For 12 crystals that contain tin we computed the formation energy, density and volume per atom with RPBE in VASP 6.6.1, and the results are collected in the table. We list the mean atomic mass as well, but it is fixed by the formula and not computed in these runs.

```
crystal	structure	formation energy (eV/atom)	density (g/cm³)	volume per atom (Å³)	mean atomic mass (u)
Ti2SnO6	C222	-2.38	2.633	21.755	34.49
SnSiO4	P-3m1	-1.75	2.577	22.639	35.13
SnO2	rutile	-1.50	6.488	12.858	50.24
WSnO5	Pmc2_1	-1.61	6.533	13.891	54.65
Ni3SnPbS2	R-3m	-0.29	7.300	18.395	80.87
Si3Sn5	P-43m	0.15	4.553	30.903	84.73
NiCuSn2	Pnnm	-0.11	7.943	18.798	89.91
CoCuSn2	Pnnm	0.00	8.071	18.512	89.97
CuPdSn2	Pnnm	-0.25	8.234	20.538	101.85
CuAgSn2	Pnnm	0.05	7.578	22.397	102.21
Pd3Sn	Cu3Au type	-0.49	10.777	16.871	109.49
CuAuSn2	Pnnm	-0.10	9.278	22.279	124.48
```

Most crystals with a higher mean atomic mass also show a higher formation energy, but this holds as a tendency rather than a rule. The tendency does not hold for Pd3Sn and Si3Sn5. The mean atomic mass of Pd3Sn is higher, 109.49 u compared with 84.73 u, but its formation energy, -0.49 eV/atom, is lower than that of Si3Sn5, 0.15 eV/atom. Among these crystals, Ti2SnO6 has the lowest formation energy, -2.38 eV/atom, while Si3Sn5 has the highest formation energy, 0.15 eV/atom.